We calculated the volume per atom, basal-plane Drude plasma energy and electron mean free path at 300 K of 6 crystals that contain copper with PBEsol, using the unnamed code. The values are collected below.

```
crystal   structure  volume per atom (Å³)  basal-plane Drude plasma energy (eV)  electron mean free path at 300 K (nm)
InCu5         P-62m                  12.8                                   7.5                                     21
CuPd           R-3m                  13.1                                   7.1                                     35
AlCuPt2      I4/mmm                  13.6                                   5.9                                     28
Al4CuW       I4/mmm                  17.5                                   4.2                                     26
Al4CuMo      I4/mmm                  17.3                                   4.1                                     24
Ti3Cu2Mo      P-3m1                  14.4                                   3.8                                      3
```

Across the table the volume per atom ranges from 12.8 Å³ for InCu5 to 17.5 Å³ for Al4CuW. Crystals with a larger volume per atom mostly have a lower basal-plane Drude plasma energy. Al4CuW goes against this tendency. Its volume per atom is larger than that of Ti3Cu2Mo (17.5 Å³ against 14.4 Å³), yet its basal-plane Drude plasma energy is higher (4.2 eV against 3.8 eV).